The following table contains calculated values: the electron affinity, ionisation energy and band gap of 11 films with (11-20) faces, obtained with revPBE in SIESTA. Before the present calculations, all structures were relaxed with PBE.

| crystal | crystal structure | film | electron affinity (eV) | ionisation energy (eV) | band gap (eV) |
|---|---|---|---|---|---|
| CsRbI2(11-20) | R-3m | 5.4 Å | 0.7 | 5.0 | 4.3 |
| SiGe3(11-20) | P3m1 | 12.0 Å, H-capped | 3.3 | 4.4 | 1.1 |
| LiAlO2(11-20) | R-3m | 7.1 Å | 2.2 | 5.5 | 3.4 |
| B2PN(11-20) | R3m | 7.3 Å | 4.7 | 4.9 | 0.3 |
| Sc2SeC(11-20) | R-3m | 3.5 Å | 2.4 | 4.0 | 1.6 |
| Al2Ga3P5(11-20) | R3m | 7.8 Å | 3.9 | 5.3 | 1.4 |
| Ga3Sb2As(11-20) | P3m1 | 6.4 Å | 4.3 | 4.6 | 0.3 |
| CaAl2SiPb(11-20) | P3m1 | 4.3 Å | 3.1 | 3.9 | 0.7 |
| BaCd2BiSb(11-20) | P3m1 | 7.4 Å | 2.9 | 3.3 | 0.5 |
| Al4SbAsP2(11-20) | R3m | 4.1 Å | 3.4 | 5.4 | 2.0 |
| AlGaIn2Sb4(11-20) | R3m | 11.4 Å | 3.7 | 4.4 | 0.7 |

A tendency can be seen in the table: a larger band gap mostly comes with a smaller electron affinity. Compare Al2Ga3P5(11-20) with BaCd2BiSb(11-20). The band gap is larger for Al2Ga3P5(11-20) (1.4 eV, against 0.5 eV), while the electron affinity of Al2Ga3P5(11-20) is larger (3.9 eV, against 2.9 eV). Separating the 3 crystals that contain phosphorus from the others gives mean electron affinities of 4.0 eV and 2.8 eV, respectively. B2PN(11-20) shows the largest electron affinity in the table (4.7 eV), while the smallest belongs to CsRbI2(11-20) (0.7 eV).